### Density, mean nearest-neighbour distance and band gap of crystals that contain oxygen

Each row is one of 15 crystals that contain oxygen, and the columns give its density, mean nearest-neighbour distance and band gap as calculated with PBEsol using CP2K.

| crystal | density (g/cm³) | mean nearest-neighbour distance (Å) | band gap (eV) |
|---|---|---|---|
| Cd2GeSnO6 (R3) | 7.182 | 2.012 | 0.431 |
| SrCaNb2O6 (P4mm) | 5.204 | 2.148 | 0.000 |
| AgNbO3 (Fd-3m) | 5.841 | 2.110 | 0.795 |
| La5AlO9 (P3m1) | 6.310 | 2.312 | 2.397 |
| La2TaNbO8 (C2) | 6.888 | 1.980 | 3.623 |
| Ba2TaBiO6 (Fm-3m) | 7.879 | 2.228 | 2.709 |
| BaPbO3 (cubic perovskite) | 7.864 | 2.361 | 0.000 |
| ScGa3O6 (R3) | 5.647 | 1.954 | 3.091 |
| LuAlO3 (Imma) | 8.317 | 1.950 | 4.450 |
| BaSrZr2O6 (Pmma) | 5.772 | 2.211 | 3.294 |
| AlInO3 (R32) | 5.853 | 1.984 | 2.247 |
| Os2Bi2O7 (Fd-3m) | 10.774 | 2.062 | 0.000 |
| TiRuO4 (Cmmm) | 5.614 | 1.957 | 0.000 |
| SiGe3O8 (P2/m) | 5.577 | 1.852 | 1.637 |
| TaNbO4 (P2_1/c) | 8.036 | 2.010 | 0.000 |

Sorting by mean nearest-neighbour distance does not sort the crystals by density in any clear way, so the two seem unrelated in this table. Os2Bi2O7 has the highest density, 10.774 g/cm³, and SrCaNb2O6 the lowest, 5.204 g/cm³. With 1.950 Å and 1.957 Å, LuAlO3 and TiRuO4 are close in mean nearest-neighbour distance, yet their density is quite different, 8.317 g/cm³ and 5.614 g/cm³. These calculations say nothing about whether each crystal can actually be made. Some exist only on paper.